Results for crystals that contain titanium: density, bulk modulus and Poisson's ratio

For 9 crystals that contain titanium, the density, bulk modulus and Poisson's ratio were calculated with HSE06 using the unnamed plane-wave code, and the results are given below.

| crystal | density (g/cm³) | bulk modulus (GPa) | Poisson's ratio |
|---|---|---|---|
| TiRh7 (Fm-3m) | 11.723 | 278.6 | 0.25 |
| Ti4NiPt3Ge4 (P-43m) | 9.315 | 170.5 | 0.30 |
| Ti2NiPtGe2 (P-4m2) | 8.525 | 167.6 | 0.29 |
| HfTi2N (Cmmm) | 8.109 | 166.2 | 0.23 |
| TiCu3 (Fm-3m) | 7.670 | 140.0 | 0.38 |
| TiCu2 (P6/mmm) | 7.322 | 137.1 | 0.31 |
| Ti3VC4 (I4/mmm) | 5.242 | 294.0 | 0.20 |
| Ti3C2N (I4/mmm) | 5.166 | 290.9 | 0.19 |
| Ca2Ti2O5 (P4/mmm) | 3.919 | 157.1 | 0.30 |

Crystals with a higher bulk modulus mostly had a lower Poisson's ratio. Against this tendency, the Poisson's ratio of Ti4NiPt3Ge4 (0.30) was higher than that of HfTi2N (0.23), even though its bulk modulus was higher (170.5 GPa against 166.2 GPa). Of all entries, the Poisson's ratio of TiCu3 was highest (0.38), and that of Ti3C2N was lowest (0.19).